The following table holds results for 9 elemental crystals, namely their Young's modulus and bulk modulus. These were computed with TPSS in VASP.

| crystal | structure | Young's modulus (GPa) | bulk modulus (GPa) |
|---|---|---|---|
| Sb | Pm-3m | 58.7 | 58.8 |
| Pd | fcc | 140.8 | 191.8 |
| Bi | Pm-3m | 45.5 | 50.0 |
| Ir | fcc | 582.4 | 368.6 |
| Rh | fcc | 418.1 | 282.4 |
| W | bcc | 416.0 | 321.4 |
| Ge | Pm-3m | 54.8 | 87.3 |
| Ta | bcc | 206.5 | 208.9 |
| Al | fcc | 91.8 | 87.0 |

The two ends of the bulk modulus column are Ir, whose value of 368.6 GPa is the highest, and Bi, whose value of 50.0 GPa is the lowest. The bulk modulus mostly follows the Young's modulus, so that a higher Young's modulus tends to come with a higher bulk modulus. Ge and Sb are one counterexample. The Young's modulus of Sb (58.7 GPa) is higher than that of Ge (54.8 GPa), but the bulk modulus of Sb (58.8 GPa) is lower than that of Ge (87.3 GPa).